### Change in volume per atom, density of states near the Fermi level and distance to the site's neighbours of point defects in crystals that contain molybdenum

The following table holds 18 point defects in crystals that contain molybdenum. For each of them the change in volume per atom, density of states near the Fermi level and distance to the site's neighbours were calculated with PBE, and the program used was GPAW 26.7.0.

| crystal | crystal structure | defect | change in volume (%) | DOS within 0.4 eV of the Fermi level (states/eV per atom) | mean distance to neighbours (Å) |
|---|---|---|---|---|---|
| WMoN2 | P3m1 | 16.7% V | -0.6 | 0.72 | 1.894 |
| MoH | P4_2/mmc | 12.5% F | 6.7 | 0.49 | 2.087 |
| MoSiC2 | R3m | 25% Ta | 1.4 | 0.42 | 2.114 |
| HfNb2Mo3N6 | P-6m2 | 16.7% C | 0.3 | 0.43 | 2.182 |
| Ti2Mo2SiC3 | P6_3/mmc | 25% Hf | 2.4 | 0.40 | 2.283 |
| WMoB4 | P-6m2 | 16.7% V | -0.8 | 0.29 | 2.313 |
| RuMoN2 | P6_3/mmc | 12.5% Sn | 3.5 | 0.75 | 2.384 |
| NbMoN2 | P3m1 | 6.25% Se | 4.3 | 0.36 | 2.419 |
| MoP2 | Cmc2_1 | Sn-doped, cell of 36 atoms | 1.9 | 0.23 | 2.434 |
| TaMo2C3 | P-6m2 | 16.7% S | 5.6 | 0.21 | 2.499 |
| WMoAsP3 | Cm | 25% Se | 0.5 | 0.40 | 2.593 |
| MoSi2 | I4/mmm | 11.1% Ta | 1.0 | 0.18 | 2.650 |
| AlMo3 | Pm-3n | Ge-doped, cell of 32 atoms | 0.0 | 0.47 | 2.776 |
| W5Mo | Cmmm | 20% Ta | 1.8 | 0.46 | 2.796 |
| W3MoSi4Ge4 | I4mm | 25% In | 5.3 | 0.28 | 2.797 |
| Mo | bcc | Hf-doped, cell of 32 atoms | 0.9 | 0.64 | 2.798 |
| Al10WMo | P312 | Sn-doped, cell of 36 atoms | 1.4 | 0.21 | 2.865 |
| NbMoSi2Ge2 | Pm | 25% In | 4.0 | 0.50 | 2.909 |

The density of states near the Fermi level ranges from 0.18 states/eV per atom for MoSi2 with 11.1% Ta up to 0.75 states/eV per atom for RuMoN2 with 12.5% Sn. We find no clear connection between the distance to the site's neighbours and the density of states near the Fermi level of these crystals. If we take the 4 crystals that contain nitrogen, their density of states near the Fermi level averages 0.56 states/eV per atom. For the rest of the table the average is 0.37 states/eV per atom.